## Crystals of three elements: mean nearest-neighbour distance and density of states near the Fermi level

What follows is a table of mean nearest-neighbour distance and density of states near the Fermi level for 12 crystals of three elements, all of it calculated with revTPSS in VASP.

```
crystal                mean nearest-neighbour distance (Å)  DOS within 0.2 eV of the Fermi level (states/eV per atom)
Cd3Te2Se (P-3m1)                                      2.94                                                        0.3
LiTiTe2 (P-3m1)                                       2.82                                                        0.4
GeSn3Pb4 (P2)                                         2.81                                                        0.2
Ta3Al3Ru2 (Pmm2)                                      2.65                                                        0.5
ZrRuSi (P-62m)                                        2.57                                                        0.5
SiGe4Sn5 (Cm)                                         2.55                                                        0.1
Fe2CoSn (F-43m)                                       2.55                                                        0.7
CoPtSi (half-Heusler)                                 2.36                                                        0.5
ZrNbN2 (P4/mmm)                                       2.25                                                        0.4
TaNb2N3 (P-6m2)                                       2.23                                                        0.1
TaNbN2 (P4/mmm)                                       2.21                                                        0.4
CoNiB (Fmmm)                                          2.10                                                        0.8
```

In this table I find no clear connection between the density of states near the Fermi level and the mean nearest-neighbour distance.